Below are 15 crystals of space group Cm that contain oxygen with their effective electron mass and band gap. The values were calculated with PBEsol, using VASP 6.6.1. The structures used here were relaxed beforehand with PBE. For completeness: the mean atomic mass is derived from the formula alone.

```
crystal        electron mass (mₑ)  mean atomic mass (u)  band gap (eV)
Sc2SiGeO7                    2.30                  27.5            4.3
SiGeO4                       0.65                  27.5            4.1
La4Lu2ScAlO12                2.40                  58.5            3.5
BaPb3S2O10                   0.84                  61.4            3.4
BaPbSO5                      0.79                  57.1            3.4
Ba3PbS2O10                   1.39                  52.7            3.4
Na4SiGeO6                    0.45                  24.1            3.2
ZrTa2CdO8                    1.06                  57.8            3.2
NaZr2HO5                     1.40                  31.8            2.8
Sc3Zn2GaO8                   0.38                  33.1            2.5
Na4SiGeS4O2                  0.41                  29.4            2.5
Zn2Al3GaO8                   0.29                  29.2            2.1
AlGaIn2O6                    0.24                  42.2            1.8
ZrTa2HgO8                    0.78                  65.1            1.7
Zn2GaIn3O8                   0.14                  48.1            0.7
```

On the whole, the effective electron mass is larger where the band gap is larger. Compare SiGeO4 with NaZr2HO5: band gap 4.1 eV against 2.8 eV, effective electron mass 0.65 mₑ against 1.40 mₑ. The band gap of SiGeO4 is larger, and still its effective electron mass is smaller. Split the table by whether the crystals contain scandium: the 3 that do average 1.69 mₑ in effective electron mass, the others 0.70 mₑ.